Table of maximum atomic spin moment and outward shift of the neighbours, point defects in crystals that contain gallium

Calculations with PBE in GPAW gave the maximum atomic spin moment and outward shift of the neighbours shown here. The set covers 12 point defects in crystals that contain gallium.

```
crystal    crystal structure                                             defect  max. spin moment of an atom (μB)  mean outward shift of neighbours (Å)
GaTe                       –         Te-on-Ga antisite, sheet, cell of 36 atoms                              0.17                                   0.4
Ga2CdTe4                 I-4  Te-on-Ga antisite (site 2 of 2), cell of 35 atoms                              0.17                                   0.4
NbGaC2                P6_3mc                       Ga vacancy, cell of 31 atoms                              0.12                                   0.3
Ga2SeS                     –         Ga-on-Se antisite, sheet, cell of 36 atoms                              0.12                                   0.2
GaSe                       –         Ga-on-Se antisite, sheet, cell of 36 atoms                              0.12                                   0.2
GaS                        –                Ga vacancy, sheet, cell of 35 atoms                              0.14                                   0.1
Ga5In2As7                 Cm  As-on-Ga antisite (site 3 of 5), cell of 28 atoms                              0.01                                   0.1
MnGa4                  Im-3m                Ga-on-Mn antisite, cell of 30 atoms                              1.15                                   0.1
MnGa2S4                  I-4  Mn-on-Ga antisite (site 1 of 2), cell of 35 atoms                              4.12                                   0.0
Ga2NiS4                    –                Ni vacancy, sheet, cell of 27 atoms                              0.88                                   0.0
MnGaCo2              Heusler                Mn-on-Ga antisite, cell of 32 atoms                              2.80                                  -0.1
Al4GaAs5                Imm2         Al vacancy (site 1 of 2), cell of 29 atoms                              0.10                                  -0.2
```

The outward shift of the neighbours and the maximum atomic spin moment show no clear relation in this table. Top of the range in maximum atomic spin moment: the Mn-on-Ga antisite in MnGa2S4, 4.12 μB. Bottom: the As-on-Ga antisite in Ga5In2As7, 0.01 μB. Mean maximum atomic spin moment: 2.69 μB for the 3 crystals that contain manganese, 0.20 μB for the others.